# Calculated minimum optical phonon frequency, longitudinal speed of sound, Young's modulus and transverse speed of sound of crystals of three elements

Calculations with PET-OMat-S in UPET 0.3.1 provide the minimum optical phonon frequency, longitudinal speed of sound, Young's modulus and transverse speed of sound of 8 crystals of three elements, which are set out in the table below.

```
crystal	structure	min. optical phonon at Γ (cm⁻¹)	longitudinal speed of sound (km/s)	Young's modulus (GPa)	transverse speed of sound (km/s)
HfTi2N3	Immm	146	7.3	365	4.149
Al5As2P3	Imm2	81	6.8	110	3.898
NbFeBi	half-Heusler	175	4.9	175	2.512
Ti2CuW	P4/mmm	136	4.7	122	2.202
YZnCu	Imm2	66	3.9	54	1.754
HfCrGa4	Pmmm	41	3.8	82	1.915
MgZn4Te5	R3m	25	3.5	45	1.851
TaBiSe4	Cm	32	2.0	19	1.067
```

As a rough tendency, rather than a strict rule, the minimum optical phonon frequency is higher for those crystals whose Young's modulus is higher. HfTi2N3 runs against this tendency: its Young's modulus of 365 GPa is higher than that of NbFeBi (175 GPa), yet its minimum optical phonon frequency, 146 cm⁻¹, is lower than the 175 cm⁻¹ found for NbFeBi.